**Volume per atom, effective electron mass and band gap for crystals of three elements**

The following volume per atom, effective electron mass and band gap of 8 crystals of three elements come from calculations I ran in GPAW with LDA. Note on the table: the mean atomic mass is taken from the formula and is not a calculated quantity. I expect the band gaps from LDA to be smaller than measured ones, as is usual for this method.

| crystal | structure | mean atomic mass (u) | volume per atom (Å³) | electron mass (mₑ) | band gap (eV) |
|---|---|---|---|---|---|
| K2Pb2Se5 | C2/c | 98.61 | 27.0 | 0.172 | 0.79 |
| MgPbSe2 | P3m1 | 97.36 | 30.4 | 0.384 | 0.77 |
| ZnCd2Se3 | I-4m2 | 87.85 | 25.0 | 0.058 | 0.58 |
| HfGeO4 | Cmmm | 52.52 | 10.7 | 0.352 | 1.60 |
| HfSi2O6 | C222 | 36.74 | 16.8 | 0.565 | 4.79 |
| CdCO3 | R-3c | 34.48 | 10.9 | 0.634 | 2.99 |
| YAlO3 | cubic perovskite | 32.78 | 9.7 | 0.439 | 2.82 |
| Si2GeN4 | Pm | 26.40 | 11.0 | 0.427 | 3.78 |

The effective electron mass ranges from 0.058 mₑ for ZnCd2Se3 to 0.634 mₑ for CdCO3. As a rule, a larger effective electron mass goes with a larger band gap in this table, with some exceptions. MgPbSe2 and K2Pb2Se5 go against this: MgPbSe2 has the larger effective electron mass of the two (0.384 mₑ against 0.172 mₑ), yet its band gap is smaller (0.77 eV against 0.79 eV). Among the 3 entries that contain selenium, the effective electron mass averages 0.205 mₑ. The remaining crystals average 0.483 mₑ.